A table of volume per atom, maximum zone-centre phonon frequency without LO shift and band gap for crystals that contain lithium

For each of 9 crystals that contain lithium, we calculated the volume per atom, maximum zone-centre phonon frequency without LO shift and band gap with PBEsol+D3, using SIESTA 5.4.2, and the results are collected in the table below.

```
crystal                volume per atom (Å³)  max. phonon at Γ, no LO shift (cm⁻¹)  band gap (eV)
LiHgAs (half-Heusler)                  20.1                                 267.6           0.00
LiIO4 (I4_1/a)                         11.8                                 706.6           0.99
LiZnP (half-Heusler)                   15.0                                 392.2           1.17
LiAsI4 (C2/m)                          31.5                                 284.3           1.28
LiInS2 (R-3m)                          18.1                                 336.9           1.52
LiNO2 (Imm2)                            9.8                                1335.3           1.85
Li2CdSnS4 (I-42m)                      21.7                                 441.2           1.89
Li4NF (I4_1/a)                          9.5                                 665.3           2.21
LiInO2 (R-3m)                          10.8                                 488.5           2.27
```

Of all the crystals in the table, LiNO2 has the highest maximum zone-centre phonon frequency without LO shift, at 1335.3 cm⁻¹, and LiHgAs the lowest maximum zone-centre phonon frequency without LO shift, at 267.6 cm⁻¹. A larger volume per atom and a lower maximum zone-centre phonon frequency without LO shift tend to go together in these crystals, even if not every crystal fits the pattern. Li2CdSnS4 and LiInS2 are an example that does not fit. Although the volume per atom of Li2CdSnS4 is larger (21.7 Å³, versus 18.1 Å³ for LiInS2), its maximum zone-centre phonon frequency without LO shift is higher (441.2 cm⁻¹, versus 336.9 cm⁻¹). Averaged over the 3 crystals that contain oxygen, the maximum zone-centre phonon frequency without LO shift is 843.5 cm⁻¹. For the remaining crystals the average is 397.9 cm⁻¹.

It is worth knowing that PBEsol+D3 usually gives band gaps smaller than those found by measurement.